### Overview of the density of states near the Fermi level, Fermi velocity and mean nearest-neighbour distance of crystals that contain silver

I computed the density of states near the Fermi level, Fermi velocity and mean nearest-neighbour distance of 14 crystals that contain silver at the SCAN level with VASP, and the table below summarizes the values. Unlike the other columns, the mean atomic mass was not calculated but obtained from the formula.

\begin{tabular}{lrrrrr}
\hline
crystal & structure & DOS within 0.2 eV of the Fermi level (states/eV per atom) & mean atomic mass (u) & mean Fermi velocity (×10⁵ m/s) & mean nearest-neighbour distance (Å) \\
\hline
ScAg & CsCl type & 0.653 & 76.4 & 5.785 & 2.9385 \\
CoAg & WC type & 0.468 & 83.4 & 5.888 & 2.6802 \\
LiAg2Sn & Heusler & 0.225 & 85.3 & 12.338 & 2.8518 \\
AgIr & WC type & 0.993 & 150.0 & 3.395 & 2.6913 \\
Li2AgPb & F-43m & 0.257 & 82.2 & 10.506 & 2.8744 \\
Ag3As & Cu3Au type & 0.293 & 99.6 & 9.893 & 2.8968 \\
Sc2AlAg & F-43m & 1.358 & 56.2 & 1.630 & 2.9271 \\
InAgPCl & P-6m2 & 0.482 & 72.3 & 5.562 & 2.6550 \\
MgAgAuSn & F-43m & 0.260 & 112.0 & 9.168 & 2.8975 \\
AgRhRu2 & P3m1 & 0.996 & 103.2 & 3.788 & 2.5945 \\
LaInAg2 & Heusler & 0.352 & 117.4 & 6.982 & 3.1061 \\
Ag2AuSn & Heusler & 0.269 & 132.9 & 11.935 & 2.9006 \\
AgMo & Cmmm & 0.642 & 101.9 & 5.866 & 2.6383 \\
AgRu & WC type & 0.757 & 104.5 & 5.305 & 2.7164 \\
\hline
\end{tabular}

- The density of states near the Fermi level ranges from 0.225 states/eV per atom for LiAg2Sn to 1.358 states/eV per atom for Sc2AlAg.
- There is a general tendency for the Fermi velocity to be lower when the density of states near the Fermi level is higher.
- This does not hold for ScAg and InAgPCl. Although the density of states near the Fermi level of ScAg is higher (0.653 states/eV per atom compared with 0.482 states/eV per atom), its Fermi velocity of 5.785 ×10⁵ m/s is higher than the 5.562 ×10⁵ m/s of InAgPCl.
- Averaged over the 3 crystals that contain tin, the density of states near the Fermi level is 0.251 states/eV per atom. For the remaining crystals, the mean is 0.659 states/eV per atom.